The entries in the table are the volume per atom and density of 11 crystals that contain oxygen, computed with PET-OMat-S in UPET. The column with the mean atomic mass is taken from the formula of each crystal rather than computed.

```json
[
  {"crystal": "TaSbO5", "structure": "I4mm", "volume per atom (Å³)": 18.87, "mean atomic mass (u)": 55, "density (g/cm³)": 4.81},
  {"crystal": "K2CdSe2O6", "structure": "R-3m", "volume per atom (Å³)": 17.12, "mean atomic mass (u)": 40, "density (g/cm³)": 3.92},
  {"crystal": "BaSrZrTiO6", "structure": "Pmmm", "volume per atom (Å³)": 13.77, "mean atomic mass (u)": 46, "density (g/cm³)": 5.55},
  {"crystal": "MgHfO3", "structure": "R3c", "volume per atom (Å³)": 11.60, "mean atomic mass (u)": 50, "density (g/cm³)": 7.18},
  {"crystal": "HfAg2WO6", "structure": "C2", "volume per atom (Å³)": 16.88, "mean atomic mass (u)": 67, "density (g/cm³)": 6.63},
  {"crystal": "Sr3Hf2O7", "structure": "I4/mmm", "volume per atom (Å³)": 14.94, "mean atomic mass (u)": 61, "density (g/cm³)": 6.78},
  {"crystal": "Ta2NbAsO10", "structure": "Cm", "volume per atom (Å³)": 13.23, "mean atomic mass (u)": 49, "density (g/cm³)": 6.19},
  {"crystal": "TiGe2O6", "structure": "C2/c", "volume per atom (Å³)": 13.34, "mean atomic mass (u)": 32, "density (g/cm³)": 4.00},
  {"crystal": "SrSnBi2O6", "structure": "Fm-3m", "volume per atom (Å³)": 16.70, "mean atomic mass (u)": 72, "density (g/cm³)": 7.16},
  {"crystal": "W2MoO9", "structure": "P-3m1", "volume per atom (Å³)": 14.19, "mean atomic mass (u)": 51, "density (g/cm³)": 5.92},
  {"crystal": "ScInO3", "structure": "P6_3/mmc", "volume per atom (Å³)": 13.22, "mean atomic mass (u)": 42, "density (g/cm³)": 5.22}
]
```

Of the crystals listed, MgHfO3 has the highest density, 7.18 g/cm³, and K2CdSe2O6 the lowest, 3.92 g/cm³. If the crystals are compared in pairs, the one with the higher density mostly has the higher mean atomic mass too. An exception is found in MgHfO3 and HfAg2WO6, where the crystal with the higher density, MgHfO3 (7.18 g/cm³ against 6.63 g/cm³), has the lower mean atomic mass, 50 u against 67 u. The volume per atom of HfAg2WO6 is 16.88 Å³, while that of MgHfO3 is 11.60 Å³. This difference is why HfAg2WO6 ends up less dense than MgHfO3, despite its heavier atoms, since density is the mean atomic mass divided by the volume per atom. Another case of this kind is Ta2NbAsO10 compared with TaSbO5. Although the density of Ta2NbAsO10 (6.19 g/cm³) is higher than that of TaSbO5 (4.81 g/cm³), the mean atomic mass of Ta2NbAsO10 (49 u) is lower than that of TaSbO5 (55 u). Why is TaSbO5 less dense than Ta2NbAsO10 when its atoms are heavier? The volume per atom of TaSbO5 is 18.87 Å³, against 13.23 Å³ for Ta2NbAsO10. Because density equals the mean atomic mass divided by the volume per atom, the extra room taken by each atom of TaSbO5 accounts for its lower density. The 3 crystals that contain hafnium have a mean density of 6.86 g/cm³, compared with 5.35 g/cm³ for the rest.